This table holds calculated maximum zone-centre phonon frequency without LO shift, density and mean nearest-neighbour distance for 13 crystals that contain mercury. The method is WC, and the program is SIESTA.

| crystal | structure | max. phonon at Γ, no LO shift (cm⁻¹) | density (g/cm³) | mean nearest-neighbour distance (Å) |
|---|---|---|---|---|
| HgSO4 | F-43m | 1086.7 | 3.218 | 1.61 |
| Cu2HgSiSe4 | I-42m | 399.6 | 6.260 | 2.39 |
| HgS | P6_3mc | 292.6 | 7.422 | 2.57 |
| ZnHgTeSe | P3m1 | 211.9 | 6.769 | 2.57 |
| MgHgSe2 | P3m1 | 274.9 | 5.614 | 2.62 |
| MgHgSn2As4 | I-4 | 293.2 | 5.553 | 2.64 |
| HgSe | wurtzite | 183.8 | 7.888 | 2.67 |
| CdHgTeSe | Pmm2 | 180.1 | 6.803 | 2.71 |
| CdHg3Te4 | P-4m2 | 158.6 | 7.307 | 2.83 |
| MgHg2TeSe2 | Immm | 226.0 | 8.254 | 2.83 |
| Na4HgSb2 | R-3m | 205.7 | 3.849 | 2.96 |
| LiHg2Bi | Heusler | 178.8 | 11.008 | 3.12 |
| NaHg2Bi | Heusler | 164.3 | 10.713 | 3.17 |

As maximum zone-centre phonon frequency without LO shift rises, mean nearest-neighbour distance mostly falls. MgHgSn2As4 and ZnHgTeSe break the pattern. The maximum zone-centre phonon frequency without LO shift of MgHgSn2As4 is higher (293.2 cm⁻¹ against 211.9 cm⁻¹), but its mean nearest-neighbour distance is larger (2.64 Å against 2.57 Å). Some of these crystals exist only on paper, and calculations like these do not show which can be made.